Lattice parameter a, elastic constant C12, formation energy and minimum optical phonon frequency of crystals with the half-Heusler structure that contain silicon

Listed below are the lattice parameter a, elastic constant C12, formation energy and minimum optical phonon frequency of 7 crystals with the half-Heusler structure that contain silicon. All values were obtained from PET-OMat-S calculations in UPET.

```
crystal  a (Å)  C12 (GPa)  formation energy (eV/atom)  min. optical phonon at Γ (cm⁻¹)
GaAuSi   6.096      69.79                      0.0722                               78
GaCuSi   5.793      78.33                      0.1099                              112
PtMoSi   5.932     179.45                      0.0657                              188
HfCoSi   5.782     101.34                     -0.5798                              200
TaNiSi   5.657     155.80                     -0.3345                              229
NbNiSi   5.674     143.26                     -0.3828                              246
VNiSi    5.470     118.09                     -0.3560                              281
```

GaCuSi has the highest formation energy of all entries, 0.1099 eV/atom, while HfCoSi has the lowest formation energy, -0.5798 eV/atom. In general, the formation energy is lower where the minimum optical phonon frequency is higher. An exception is VNiSi: its minimum optical phonon frequency is higher than that of HfCoSi (281 cm⁻¹ against 200 cm⁻¹), yet its formation energy is higher (-0.3560 eV/atom against -0.5798 eV/atom). For the 3 crystals that contain nickel, the mean formation energy is -0.3578 eV/atom. For the remaining crystals it is -0.0830 eV/atom.